Density, effective electron mass, formation energy and mean nearest-neighbour distance of crystals that contain aluminium

Calculations with PBEsol, run in GPAW, provide the density, effective electron mass, formation energy and mean nearest-neighbour distance of the 13 crystals that contain aluminium in the table below.

| crystal | structure | density (g/cm³) | electron mass (mₑ) | formation energy (eV/atom) | mean nearest-neighbour distance (Å) |
|---|---|---|---|---|---|
| Al2GaInO6 | R3 | 5.600 | 0.284 | -2.375 | 1.94 |
| SrZrAl2O6 | P4/mmm | 5.437 | 0.599 | -3.001 | 1.98 |
| AlBiO3 | cubic perovskite | 8.864 | 0.187 | -2.081 | 2.04 |
| NbAlPb2O6 | Fm-3m | 8.745 | 0.555 | -2.209 | 2.10 |
| LaAlO3 | P-3m1 | 5.668 | 0.421 | -2.726 | 2.12 |
| Al2Cu2SeS3 | C2 | 3.905 | 0.191 | -0.775 | 2.29 |
| Al2GaInSeS5 | Pm | 3.392 | 0.374 | -0.764 | 2.30 |
| Al2GaInSe5S | Pm | 4.368 | 0.257 | -0.645 | 2.39 |
| AlGa2InS6 | R3 | 4.187 | 0.112 | -0.716 | 2.41 |
| Al3Ga4As7 | C2 | 4.560 | 0.064 | -0.359 | 2.46 |
| Al3Ga2InAs6 | Cm | 4.572 | 0.066 | -0.347 | 2.47 |
| NaMg2AlSe4 | I-42m | 3.289 | 0.197 | -1.093 | 2.49 |
| Al4Ga2Sb3As3 | Cm | 4.489 | 0.072 | -0.233 | 2.51 |

The formation energy and the effective electron mass tend to move in opposite directions: a higher formation energy usually comes with a smaller effective electron mass. Al2GaInSeS5 runs against this tendency: its formation energy is higher than that of AlBiO3 (-0.764 eV/atom against -2.081 eV/atom), yet its effective electron mass is larger (0.374 mₑ against 0.187 mₑ). The smallest effective electron mass belongs to Al3Ga4As7 (0.064 mₑ), the largest effective electron mass to SrZrAl2O6 (0.599 mₑ).